### Results for crystals that contain sulfur: band gaps

Using VASP 6.6.1 at the HSE06 level, the band gaps were computed for 7 crystals that contain sulfur, and the table below reports them. Structural relaxation was carried out earlier with PBEsol, and the relaxed structures served as input for these calculations. The mean atomic mass is not a calculated result. It follows directly from the chemical formula.

| crystal | structure | band gap (eV) | mean atomic mass (u) |
|---|---|---|---|
| Li2GeS3 | Cc | 3.662 | 30.4 |
| CdSO4 | Cmcm | 5.036 | 34.7 |
| Zn3SeS2 | P6_3mc | 2.850 | 56.5 |
| Zn2TeS | P4/mmm | 0.000 | 72.6 |
| Cd4Se3S | Cm | 1.736 | 89.8 |
| TlCdSbS | R3m | 0.000 | 117.7 |
| SnPb4TeS4 | R3m | 0.569 | 120.3 |

As a broad tendency, the crystals with a larger band gap are the ones with a lower mean atomic mass, though not in every case. One exception is SnPb4TeS4 compared with Zn2TeS. Although the band gap of SnPb4TeS4 is larger, at 0.569 eV against 0.000 eV, its mean atomic mass of 120.3 u is higher than the 72.6 u of Zn2TeS.